# Calculated effective electron mass and minimum direct gap for crystals that contain nitrogen

This table contains calculated values of the effective electron mass and minimum direct gap for 13 crystals that contain nitrogen. The calculations were made with PBE in CP2K.

| crystal | structure | electron mass (mₑ) | minimum direct gap (eV) |
|---|---|---|---|
| La3Ti2N3O4 | I-4m2 | 0.44 | 1.023 |
| YInN2 | C2/m | 0.08 | 0.486 |
| YGaInN3 | Imm2 | 0.08 | 0.556 |
| Ca3In2N4 | C2/c | 0.16 | 0.828 |
| Sc4GaN5 | R3m | 0.30 | 2.385 |
| Ca3Sc2N4 | C2/c | 1.23 | 2.432 |
| La3Sc2InN6 | P3m1 | 0.48 | 0.576 |
| Sc3InN4 | P-6m2 | 0.25 | 1.193 |
| Sc3InN4 | R-3m | 0.43 | 1.654 |
| Ga2InN3 | P6_3mc | 0.07 | 0.472 |
| LuSbN2F2 | P-4m2 | 0.25 | 0.404 |
| ScAl2InN4 | P2/m | 0.55 | 1.914 |
| YGa6InN8 | P-42m | 0.14 | 1.258 |

Among the crystals listed, the effective electron mass is largest for Ca3Sc2N4 at 1.23 mₑ and smallest for Ga2InN3 at 0.07 mₑ. The minimum direct gap mostly increases along with the effective electron mass. La3Sc2InN6 does not follow this tendency. Compared with YGa6InN8, it has the larger effective electron mass (0.48 mₑ against 0.14 mₑ), but the smaller minimum direct gap (0.576 eV against 1.258 eV). The tendency is likewise not followed by LuSbN2F2 when compared with YGaInN3. With 0.25 mₑ against 0.08 mₑ, the effective electron mass of LuSbN2F2 is larger, while its minimum direct gap of 0.404 eV is smaller than the minimum direct gap of 0.556 eV found for YGaInN3. The mean effective electron mass is 0.54 mₑ for the 6 crystals that contain scandium and 0.17 mₑ for all others in the table.